For 10 crystals of three elements I calculated the densities of states near the Fermi level with LDA+SOC in FLEUR MaX-R8.1. The results are in the table that follows. Before these calculations, all structures had been relaxed with PBEsol. Unlike the calculated columns, the mean atomic mass needs nothing beyond the formula.

| crystal | structure | mean atomic mass (u) | DOS within 0.2 eV of the Fermi level (states/eV per atom) |
|---|---|---|---|
| La3InN | Pm-3m | 109.1 | 0.512 |
| NaAlSi | P4/nmm | 26.0 | 0.142 |
| La3AlN | Pm-3m | 91.5 | 0.540 |
| ZrHfN2 | P6_3/mmc | 74.4 | 0.116 |
| LiInO | P4/mmm | 45.9 | 0.161 |
| NaAlGe | P4/nmm | 40.9 | 0.146 |
| La3YN | Pm-3m | 103.9 | 1.037 |
| InTlAs2 | P4/mmm | 117.3 | 0.407 |
| La3ScN | Pm-3m | 95.1 | 1.089 |
| CaAlGe | P-6m2 | 46.6 | 0.352 |

I see a tendency for the mean atomic mass to follow the density of states near the Fermi level: where the density of states near the Fermi level is higher, the mean atomic mass is mostly higher too. An example against the trend: La3ScN has a higher density of states near the Fermi level than InTlAs2, 1.089 states/eV per atom compared with 0.407 states/eV per atom, and still a lower mean atomic mass, 95.1 u compared with 117.3 u.